Surface energy and mean nearest-neighbour distance in a set of films that contain nickel

This table gives calculated values of the surface energy and mean nearest-neighbour distance for 18 films that contain nickel, with every calculation done in LAMMPS at the MEAM level.

```
crystal,crystal structure,film,surface energy (J/m²),mean nearest-neighbour distance (Å)
NiPt(110),P4/mmm,5.7 Å,2.180,2.5865
Ni5Pd2(100),C2/m,12.0 Å,1.946,2.5244
TiNi3(111),Cu3Au type,4.1 Å,2.113,2.5118
VNi2(010),Immm,3.6 Å,2.465,2.5015
Ni3Pd(100),Pmmn,4.1 Å,1.479,2.4971
FeNi(010),Cmmm,21.5 Å,2.092,2.4910
Ni3Pd2(110),I4/mmm,7.6 Å,1.776,2.4906
Ni5Pt(100),Cmmm,5.4 Å,1.939,2.4878
MnNi3(111),Cu3Au type,8.1 Å,1.559,2.4872
Fe2CoNi(100),I-4m2,5.3 Å,2.325,2.4820
Ni4Pd(100),C2/m,10.8 Å,1.794,2.4815
Ni3Cu4(100),C2/m,12.3 Å,1.468,2.4782
NiCu3(11-20),R-3m,7.5 Å,1.521,2.4621
CoNi3(0001),P6_3/mmc,8.0 Å,1.610,2.4581
MnFeNi2(110),P4/mmm,7.4 Å,1.929,2.4516
Fe3Co2Ni(11-20),P-3m1,8.0 Å,2.207,2.4257
Ni2Pt(100),I4/mmm,5.3 Å,1.695,2.4215
Fe2Ni(0001),CdI2 type,7.2 Å,2.298,2.3968
```

The mean nearest-neighbour distance ranges from 2.3968 Å for Fe2Ni(0001), which has the smallest mean nearest-neighbour distance, up to 2.5865 Å for NiPt(110), which has the largest mean nearest-neighbour distance. The mean nearest-neighbour distance does not follow the surface energy in any obvious pattern across this set of crystals.